Calculated densities of states near the Fermi level for crystals of space group P4/mmm

For 9 crystals of space group P4/mmm, the densities of states near the Fermi level were calculated with PBE, using CP2K. The results are given in the following table. Before these calculations, the structures were relaxed with r2SCAN, which is not the method used here. The mean atomic mass requires no calculation of the kind described here. It is fixed by the formula.

| crystal | DOS within 0.2 eV of the Fermi level (states/eV per atom) | mean atomic mass (u) |
|---|---|---|
| LuAl2InAs4 | 0.33 | 80.4 |
| TaNbC2 | 0.34 | 74.5 |
| ScAl2InAs4 | 0.31 | 64.2 |
| SrNb2PbO6 | 0.30 | 57.7 |
| HfWO4 | 0.75 | 71.1 |
| In2CuIr | 0.54 | 121.4 |
| Sr2TiNbO6 | 0.20 | 41.2 |
| ZrTaGe2 | 0.52 | 104.4 |
| SrNb2SnO6 | 0.34 | 48.8 |

The highest density of states near the Fermi level in the table is that of HfWO4, at 0.75 states/eV per atom, and the lowest is that of Sr2TiNbO6, at 0.20 states/eV per atom. In general, the density of states near the Fermi level is higher where the mean atomic mass is higher. Compared with HfWO4, LuAl2InAs4 has a higher mean atomic mass, 80.4 u against 71.1 u. Its density of states near the Fermi level, however, is lower: 0.33 states/eV per atom against 0.75 states/eV per atom. The mean density of states near the Fermi level is 0.30 states/eV per atom among the 4 crystals that contain niobium and 0.49 states/eV per atom among the remainder.